The transverse speed of sound, density, bulk modulus and Poisson's ratio of 13 crystals of space group P2/m were calculated with SevenNet-l3i5 by means of SevenNet. The values are reported in the table below.

```
crystal       transverse speed of sound (km/s)  density (g/cm³)  bulk modulus (GPa)  Poisson's ratio
Cd4SiSnO8                                2.551              7.0               147.3             0.36
FeRuS4                                   3.463              5.5               148.9             0.31
FeCo2Ni                                  2.807              8.6               157.1             0.31
Al7Ni5Pt2                                1.934              8.0               167.0             0.41
Al7Co3Ni2Pt2                             2.208              8.2               177.9             0.40
HfGeSn2O8                                3.591              7.1               188.9             0.29
Al7Co5Pt2                                2.566              8.3               193.2             0.37
FeCo2Pd                                  2.789              9.3               198.2             0.34
Co3Cu5                                   2.558              9.0               199.9             0.37
Co3Ni4Cu                                 3.137              9.0               209.4             0.31
Co2CuPt                                  2.278             12.5               216.2             0.36
FeCo2Pt                                  2.530             12.1               217.6             0.34
NbWMo2                                   2.157             11.8               245.4             0.40
```

Crystals with a higher density tend to have a higher bulk modulus as well. Comparison of FeCo2Ni with HfGeSn2O8 shows a departure from this pattern. The density of FeCo2Ni is higher (8.6 g/cm³ compared with 7.1 g/cm³), whereas its bulk modulus is lower (157.1 GPa compared with 188.9 GPa). The bulk modulus ranges from 147.3 GPa for Cd4SiSnO8 to 245.4 GPa for NbWMo2.